The table lists the ionisation energy, band gap and electron affinity of 8 films with (110) faces, calculated with r2SCAN in the unnamed code.

```json
[
  {"crystal": "GaAlAs2(110)", "crystal structure": "I-42d", "film": "10.0 Å", "ionisation energy (eV)": 5.4, "band gap (eV)": 1.13, "electron affinity (eV)": 4.276},
  {"crystal": "MgO(110)", "crystal structure": "rock salt", "film": "22.3 Å", "ionisation energy (eV)": 4.8, "band gap (eV)": 2.76, "electron affinity (eV)": 2.071},
  {"crystal": "Li4HN(110)", "crystal structure": "I4_1/a", "film": "3.4 Å", "ionisation energy (eV)": 2.7, "band gap (eV)": 1.49, "electron affinity (eV)": 1.249},
  {"crystal": "C(110)", "crystal structure": "diamond", "film": "13.8 Å, H-capped", "ionisation energy (eV)": 3.0, "band gap (eV)": 2.41, "electron affinity (eV)": 0.593},
  {"crystal": "Ag2O3(110)", "crystal structure": "Fdd2", "film": "16.2 Å", "ionisation energy (eV)": 6.4, "band gap (eV)": 0.23, "electron affinity (eV)": 6.140},
  {"crystal": "SnSeS(110)", "crystal structure": "–", "film": "8 Å, S at the surface", "ionisation energy (eV)": 6.0, "band gap (eV)": 1.00, "electron affinity (eV)": 5.016},
  {"crystal": "AgCl(110)", "crystal structure": "rock salt", "film": "15.4 Å", "ionisation energy (eV)": 5.9, "band gap (eV)": 1.51, "electron affinity (eV)": 4.351},
  {"crystal": "Ge(110)", "crystal structure": "diamond", "film": "18.3 Å, H-capped", "ionisation energy (eV)": 4.3, "band gap (eV)": 0.70, "electron affinity (eV)": 3.638}
]
```

A larger electron affinity mostly goes with a smaller band gap in this table. One case against the trend: for AgCl(110) the electron affinity is 4.351 eV and the band gap is 1.51 eV, for Ge(110) the electron affinity is 3.638 eV and the band gap is 0.70 eV. The larger electron affinity here comes with the larger band gap.